Crystals that contain phosphorus: mean nearest-neighbour distance, density and formation energy

For 15 crystals that contain phosphorus, the mean nearest-neighbour distance, density and formation energy were calculated with PBEsol in VASP 6.6.1 and are given in the table. The formula alone determines the mean atomic mass given in the table. These results say nothing about whether all the crystals can be made, and some are purely hypothetical.

| crystal | mean nearest-neighbour distance (Å) | density (g/cm³) | mean atomic mass (u) | formation energy (eV/atom) |
|---|---|---|---|---|
| KInP2S7 (C2) | 2.20 | 2.688 | 40.03 | −0.54 |
| Cs3P2Cl9 (P-3m1) | 2.59 | 3.221 | 55.69 | −1.32 |
| AlGa2P3 (Cm) | 2.36 | 3.548 | 43.23 | −0.46 |
| Al3GaPN3 (Pm) | 1.96 | 3.659 | 27.96 | −0.88 |
| CaLiNiP2 (I-4m2) | 2.42 | 3.847 | 33.53 | −0.89 |
| Al2Ga2SbAsP2 (Pm) | 2.41 | 4.090 | 56.51 | −0.30 |
| AlInAsP (Pmn2_1) | 2.43 | 4.274 | 61.92 | −0.34 |
| AlIn3P4 (I2_12_12_1) | 2.46 | 4.279 | 61.92 | −0.29 |
| CdGeP2 (P-4m2) | 2.40 | 4.612 | 61.75 | −0.02 |
| Al3Ga3Sb5P (Cm) | 2.56 | 4.704 | 77.49 | −0.14 |
| CrP2 (P6/mmm) | 2.44 | 5.033 | 37.98 | 0.41 |
| Ga2In3As4P (R3m) | 2.51 | 5.316 | 81.46 | −0.22 |
| In5As4P (I-4) | 2.59 | 5.433 | 90.48 | −0.20 |
| Al3Tl3Sb2AsP3 (P31m) | 2.49 | 5.667 | 92.12 | −0.04 |
| Li2TaNbP2I2 (P-6m2) | 2.56 | 6.400 | 75.44 | −0.48 |

The highest density in the table belongs to Li2TaNbP2I2 (6.400 g/cm³), the lowest to KInP2S7 (2.688 g/cm³). Where the density is higher, the mean atomic mass is mostly higher too. The tendency fails for CrP2 and Al2Ga2SbAsP2. Although CrP2 has the higher density (5.033 g/cm³ against 4.090 g/cm³), its mean atomic mass is lower (37.98 u against 56.51 u). Although the atoms of Al2Ga2SbAsP2 are heavier, it is less dense than CrP2, since each atom occupies more volume, 22.9 Å³ against 12.5 Å³.